For 14 point defects in crystals that contain phosphorus, density of states near the Fermi level and substitution energy were calculated with r2SCAN in VASP 6.6.1. The table sums up what came out.

| crystal | crystal structure | defect | DOS within 0.4 eV of the Fermi level (states/eV per atom) | substitution energy (eV) |
|---|---|---|---|---|
| Th4AsP3 | Im-3m | Sn-doped, cell of 32 atoms | 0.68 | 2.5 |
| MoP2 | Cmc2_1 | Br-doped, cell of 36 atoms | 0.20 | 2.3 |
| Al2Ga4PN5 | P3m1 | Zn-doped, cell of 48 atoms | 0.04 | 2.1 |
| BaPtP | P2_13 | K-doped, cell of 24 atoms | 0.37 | 1.4 |
| Hf4BiAsP2 | P-6m2 | Ta-doped, cell of 32 atoms | 0.25 | 1.4 |
| HgPt5P | P4/mmm | Ir-doped, cell of 28 atoms | 0.51 | 1.2 |
| TaNbAsP | Imm2 | Ge-doped, cell of 36 atoms | 0.23 | 1.1 |
| TiCrP | P-62m | Cu-doped, cell of 27 atoms | 0.51 | 0.6 |
| MoP | WC type | W-doped, cell of 36 atoms | 0.39 | 0.5 |
| Ti2SbP | P6_3/mmc | Ge-doped, cell of 32 atoms | 0.49 | 0.5 |
| TaNb3AsP3 | Cm | O-doped, cell of 24 atoms | 0.24 | −0.4 |
| LiFeP | P4/nmm | Co-doped, cell of 24 atoms | 0.41 | −0.7 |
| Sc2BiP | P6_3/mmc | As-doped, cell of 32 atoms | 0.37 | −1.2 |
| Y2PCl3 | P4/mmm | S-doped, cell of 24 atoms | 0.10 | −2.2 |

Sn-doped Th4AsP3 comes out on top for density of states near the Fermi level with 0.68 states/eV per atom, while Zn-doped Al2Ga4PN5 sits at the bottom with 0.04 states/eV per atom. There is no obvious pattern connecting density of states near the Fermi level with substitution energy in the table.

For the record, the defects carry no charge, and the energies assume atoms are exchanged with the pure elements.